The table lists distance to the site's neighbours and change in volume per atom for 11 point defects in crystals that contain antimony. We compute every value with PBEsol, running VASP.

| crystal | crystal structure | defect | mean distance to neighbours (Å) | change in volume (%) |
|---|---|---|---|---|
| CaLiSb | P4/nmm | Sn-doped, +1% biaxial strain in the (001) plane, cell of 24 atoms | 3.060 | 0.62 |
| InAuSb2 | P3m1 | Hg-doped, cell of 36 atoms | 2.838 | 0.95 |
| In2SbP | R3m | Pb-doped, cell of 28 atoms | 2.817 | 1.43 |
| RbGaSbH | P3m1 | Te-doped, cell of 36 atoms | 2.774 | 1.20 |
| PdSb | NiAs type | Pt-doped, cell of 32 atoms | 2.755 | 0.13 |
| ScNiSb | half-Heusler | 25% Ag | 2.746 | 5.22 |
| Al2In3Sb3As2 | R3m | 11.1% Sn | 2.733 | -0.31 |
| AlInSbAs | R3m | 14.3% Si | 2.675 | -0.43 |
| Ga6InSb7 | Imm2 | 14.3% Se | 2.563 | -0.82 |
| NbFeSb | half-Heusler | Ge-doped, cell of 24 atoms | 2.509 | -1.23 |
| Ga6SbAs5 | R3 | Si-doped, cell of 24 atoms | 2.433 | 0.08 |

- Distance to the site's neighbours and change in volume per atom tend to move together here: a larger distance to the site's neighbours usually comes with a larger change in volume per atom.
- Compare Sn-doped CaLiSb with ScNiSb with 25% Ag. With 3.060 Å against 2.746 Å, Sn-doped CaLiSb has the larger distance to the site's neighbours, yet its change in volume per atom of 0.62 % comes out smaller than the 5.22 % we find for ScNiSb with 25% Ag.
- AlInSbAs with 14.3% Si and Si-doped Ga6SbAs5 break the pattern too: AlInSbAs with 14.3% Si has the larger distance to the site's neighbours (2.675 Å against 2.433 Å), yet its change in volume per atom is smaller, -0.43 % against 0.08 %.
- Pt-doped PdSb and ScNiSb with 25% Ag have almost the same distance to the site's neighbours, 2.755 Å and 2.746 Å, but their change in volume per atom differs clearly: 0.13 % against 5.22 %.